Change in volume per atom and distance to the site's neighbours of point defects in crystals that contain aluminium

The values of change in volume per atom and distance to the site's neighbours below were calculated, not measured. They cover 7 point defects in crystals that contain aluminium and were obtained with PBEsol in VASP.

```
crystal,crystal structure,defect,change in volume (%),mean distance to neighbours (Å)
Al3NiRu2,Cmmm,12.5% Fe,-1.1,2.690
AlInAsP,P3m1,"Fe-doped, cell of 36 atoms",-0.8,2.363
Al2Ga2Sb3P,Pm,16.7% Sn,-0.4,2.636
AlAs,rock salt,12.5% Zn,-0.1,2.632
Al4Ga2As5P,P3m1,12.5% Hg,0.8,2.584
AlInCu2O4,P-6m2,12.5% N,1.0,1.958
Al2SiO5,Pnnm,"Ge-doped, cell of 32 atoms",2.6,2.082
```

Where the change in volume per atom is larger, the distance to the site's neighbours is usually smaller. AlAs with 12.5% Zn and Fe-doped AlInAsP go against the tendency. The change in volume per atom is larger for AlAs with 12.5% Zn, at −0.1 % against −0.8 %. Its distance to the site's neighbours is still larger, at 2.632 Å against 2.363 Å.